# Computed densities of states near the Fermi level for crystals that contain zinc

For 17 crystals that contain zinc, the densities of states near the Fermi level were calculated with r2SCAN in VASP and are given below. Geometries were taken from a prior relaxation with PBEsol. Mean atomic masses are taken from the chemical formula, not calculated.

```
crystal       structure  mean atomic mass (u)  DOS within 0.2 eV of the Fermi level (states/eV per atom)
ZrZn2       cubic Laves                    74                                                      1.185
TiZn3        Cu3Au type                    61                                                      0.735
Zr4ZnPt            C2/m                   104                                                      0.649
Mn3Zn4Fe         P4/mmm                    60                                                      0.570
ZnCdCu2O4        P4/mmm                    46                                                      0.480
ZnCoSi2As2          R3m                    55                                                      0.434
ZnCrSi               C2                    48                                                      0.403
HfZn3          P6_3/mmc                    94                                                      0.394
Zn2Ni2SbAs         P4mm                    74                                                      0.392
Zn3GaNi3Sb         Amm2                    70                                                      0.391
Zn4AgPd3           R-3m                    86                                                      0.351
Zn3Ni2Cu         P4/mmm                    63                                                      0.334
LiZn               R-3m                    36                                                      0.311
LiScZn4Ge4         P4mm                    60                                                      0.264
ZnGeAs2             R3m                    72                                                      0.123
MnZnO2            P-6m2                    38                                                      0.104
ZnSnSe2            R-3m                    86                                                      0.104
```

The mean atomic mass does not follow the density of states near the Fermi level in any clear way.